Listed below are the band gap and volume per atom of 9 crystals that contain potassium, as obtained from calculations at the PBEsol level with VASP. The band gaps obtained with PBEsol are, as a rule, smaller than measured band gaps.

| crystal | band gap (eV) | volume per atom (Å³) |
|---|---|---|
| CsKCa2P2 (Pmmm) | 0.0 | 34.8 |
| K3Ru2Br10O (I4/mmm) | 0.0 | 29.0 |
| K3AuSi4 (Pmmn) | 0.7 | 28.5 |
| KTiPCl (R3m) | 0.0 | 21.8 |
| KCuWN2 (P-4m2) | 0.0 | 16.5 |
| KRuF6 (R-3m) | 1.1 | 15.1 |
| KLaHfSnO6 (F-43m) | 3.1 | 13.4 |
| K3TaNb2O9 (Amm2) | 1.9 | 12.8 |
| KNaTa2O6 (Pmm2) | 2.2 | 12.5 |

The mean band gap is 1.8 eV for the 4 entries that contain oxygen and 0.4 eV for all other entries. In the majority of cases, the crystals of larger volume per atom are those of smaller band gap. K3AuSi4 and KCuWN2 go against this tendency. K3AuSi4 has the larger volume per atom of the two (28.5 Å³ against 16.5 Å³). Yet its band gap is larger: 0.7 eV against 0.0 eV.